For 7 films with (010) faces, the surface energy and work function were obtained from AM05 calculations carried out with SIESTA 5.4.2, and the results are collected in the following table.

| crystal | crystal structure | film | surface energy (J/m²) | work function (eV) |
|---|---|---|---|---|
| PtSi(010) | Pnma | 7.3 Å | 1.82 | 4.812 |
| VMoH(010) | Cm | 6.3 Å | 3.06 | 3.539 |
| MgZn3O4(010) | Amm2 | 3.9 Å | 3.04 | 4.916 |
| NiSi(010) | Pmmn | 6.5 Å | 2.14 | 4.609 |
| Si3Sn2C(010) | Imm2 | 11.8 Å | 1.07 | 4.223 |
| NiCu2Sn(010) | P2_1/m | 8.6 Å | 1.45 | 4.496 |
| TaNb(010) | Cmme | 9.4 Å | 2.58 | 4.296 |

No clear relation between the work function and the surface energy appears in this table. The extremes of the work function in this set are MgZn3O4(010), at 4.916 eV, and VMoH(010), at 3.539 eV, the former being the largest and the latter the smallest.